## Computed effective hole mass and energy above the bulk of sheets that contain tellurium

We calculated effective hole mass and energy above the bulk for 20 sheets that contain tellurium. The runs used PBE+D3(BJ) in GPAW. Results are in the table.

| crystal | form | hole mass (mₑ) | energy above the bulk (J/m²) |
|---|---|---|---|
| Bi2Te3 | single layer | 0.423 | 0.454 |
| GaIn3Te4 | 3 layers | 0.859 | 0.328 |
| W2MoTeS5 | single layer | 0.544 | 0.542 |
| BiTeCl | 2 layers | 1.609 | 0.348 |
| BiAsTeSe2 | single layer | 0.648 | 0.443 |
| Bi2Sb2Te4SeS | 2 layers | 0.414 | 0.481 |
| Hf3TeS5 | 2 layers | 0.252 | 0.384 |
| GaInTe2 | 3 layers | 0.904 | 0.311 |
| Bi2Sb2Te2Se3S | 2 layers | 0.761 | 0.406 |
| Bi2TeSe2 | 3 layers | 0.529 | 0.425 |
| ScBiSb2Te6 | single layer | 0.875 | 0.446 |
| Ga2Sb4Te3Se6 | single layer | 0.558 | 0.438 |
| BiTeI | 4 layers | 1.014 | 0.347 |
| TeO2 | 2 layers | 0.560 | 0.531 |
| InBi2SbTe6 | single layer | 0.303 | 0.460 |
| W3TeS5 | 2 layers | 1.473 | 0.582 |
| ScBi2SbTe6 | single layer | 0.808 | 0.441 |
| CrSiTe3 | single layer | 0.255 | 0.432 |
| In2TeSe | single layer | 0.222 | 0.304 |
| In4TeSe2S | single layer | 0.286 | 0.299 |

The effective hole mass of BiTeCl is the largest in the set (1.609 mₑ). The effective hole mass of In2TeSe is the smallest (0.222 mₑ). No clear link between the effective hole mass and the energy above the bulk appears in these results.